The formation energy and lattice parameter c of 17 crystals of the NiAs type, calculated at the PET-OMat-S level with UPET 0.3.1, are listed in the table.

| crystal | formation energy (eV/atom) | c (Å) |
|---|---|---|
| CoPd | 0.0943 | 8.548 |
| PdSb | -0.4175 | 5.715 |
| BeTe | 0.1381 | 6.059 |
| BAs | 1.0278 | 5.467 |
| PtTe | -0.2175 | 5.649 |
| ZnS | -0.4767 | 5.907 |
| CdSe | -0.4468 | 6.688 |
| CoCu | 0.1438 | 8.427 |
| FeS | -0.2519 | 5.134 |
| GaN | 0.0863 | 5.118 |
| CoPt | -0.0379 | 8.555 |
| GdN | -1.3191 | 6.080 |
| NbCu | 0.5831 | 4.683 |
| MnTe | -0.1233 | 6.003 |
| InS | -0.3478 | 7.096 |
| TaCu | 0.6178 | 4.594 |
| NiGe | -0.2695 | 4.937 |

The formation energy and the lattice parameter c of the listed crystals do not appear to be correlated in any clear way. Among the crystals listed, BAs exhibits the highest formation energy, at 1.0278 eV/atom, while GdN exhibits the lowest, at -1.3191 eV/atom. A mean formation energy of 0.4482 eV/atom is found for the 3 crystals that contain copper, and of -0.1830 eV/atom for the others.